### Films that contain cadmium, calculated mean nearest-neighbour distance, surface energy and work function

Below are mean nearest-neighbour distance, surface energy and work function of 14 films that contain cadmium. All values were calculated with PBEsol in VASP 6.6.1.

```
crystal         crystal structure    film  mean nearest-neighbour distance (Å)  surface energy (J/m²)  work function (eV)
SrCd(110)               CsCl type   8.4 Å                                3.379                  0.613               2.875
In2Cd(001)                   C2/m  15.2 Å                                3.115                  0.387               3.937
Cd3Au(111)             Cu3Au type   4.9 Å                                2.973                  0.578               4.189
YCdPt(110)                   I4mm  12.9 Å                                2.848                  1.002               3.869
Hf4CdPt(100)                 C2/m  11.3 Å                                2.797                  2.722               4.250
CdPt3(111)             Cu3Au type   9.2 Å                                2.766                  1.462               5.111
LiCdPtSn(110)               F-43m   4.6 Å                                2.762                  0.815               4.204
CdSe(110)               rock salt  16.0 Å                                2.730                  0.558               5.028
Al2CdPt(10-10)              P-3m1  10.7 Å                                2.518                  1.002               4.124
CdCoNiGe(110)                P4mm   6.0 Å                                2.444                  1.307               4.588
MgZnCdO3(100)              P2_1/m  16.4 Å                                2.105                  1.831               5.048
CdSiCS(11-20)                P3m1   5.0 Å                                2.014                  0.852               4.512
CdPdO3(010)                    Cc  21.3 Å                                1.961                  0.522               6.217
MgZn2CdO4(010)               Amm2   3.9 Å                                1.945                  2.628               5.672
```

On the whole, mean nearest-neighbour distance runs against work function: the larger the work function, the smaller the mean nearest-neighbour distance, with exceptions. One exception: the work function of CdPt3(111) is larger than that of CdSiCS(11-20), 5.111 eV against 4.512 eV, yet its mean nearest-neighbour distance, 2.766 Å, is larger than 2.014 Å.